Films with (0001) faces that contain ruthenium: density of states near the Fermi level and work function

For 7 films with (0001) faces that contain ruthenium, the density of states near the Fermi level and work function were calculated with PBEsol, using GPAW, and the results are collected in the following table.

| crystal | crystal structure | film | DOS within 0.2 eV of the Fermi level (states/eV per atom) | work function (eV) |
|---|---|---|---|---|
| FeRu(0001) | – | 8 Å, Fe at the surface | 1.363 | 4.6 |
| FePdRu6(0001) | – | 8 Å, Pd at the surface | 1.134 | 5.3 |
| Fe3Ru2(0001) | – | 10 Å, Ru at the surface | 1.207 | 5.3 |
| CoRu(0001) | – | 9 Å, Co at the surface | 1.333 | 4.7 |
| GaRu3(0001) | P6_3/mmc | 10.8 Å | 1.315 | 4.8 |
| Ru(0001) | – | 8 Å, Ru at the surface | 1.206 | 5.1 |
| Ru3Re(0001) | P6_3/mmc | 4.3 Å | 1.211 | 5.1 |

- On the whole, the crystals with the higher density of states near the Fermi level are those with the smaller work function.
- An exception is Fe3Ru2(0001). Its density of states near the Fermi level of 1.207 states/eV per atom exceeds the 1.206 states/eV per atom of Ru(0001), but its work function, 5.3 eV, is larger than that of Ru(0001), 5.1 eV.
- The highest density of states near the Fermi level is found for FeRu(0001) and the lowest for FePdRu6(0001).